Table of electron affinity and band gap for single layers

The table lists the electron affinity and band gap of 14 single layers. I calculated all values with PBE0@PBE in GPAW. For the structures, I used the result of a relaxation with rev-vdW-DF2 done before these runs.

\begin{tabular}{lrr}
\hline
crystal & electron affinity (eV) & band gap (eV) \\
\hline
Si3H & 3.134 & 2.16 \\
PtSn3Se8 & 4.457 & 2.22 \\
GeSe & 2.854 & 2.22 \\
ZrSeS & 4.382 & 2.28 \\
MoTe2 & 3.032 & 2.33 \\
PtSnS4 & 4.340 & 2.75 \\
WMoS4 & 3.386 & 3.00 \\
MoS2 & 3.432 & 3.09 \\
Na2ReI6 & 4.112 & 3.23 \\
GeI2 & 3.068 & 3.58 \\
AlTlBr4 & 3.120 & 4.20 \\
PbO & 1.483 & 4.33 \\
PbBr2 & 3.604 & 4.42 \\
CdMoTeO6 & 4.001 & 5.33 \\
\hline
\end{tabular}

The largest electron affinity in the table belongs to PtSn3Se8 (4.457 eV), the smallest to PbO (1.483 eV). The electron affinity does not follow the band gap in any clear way here.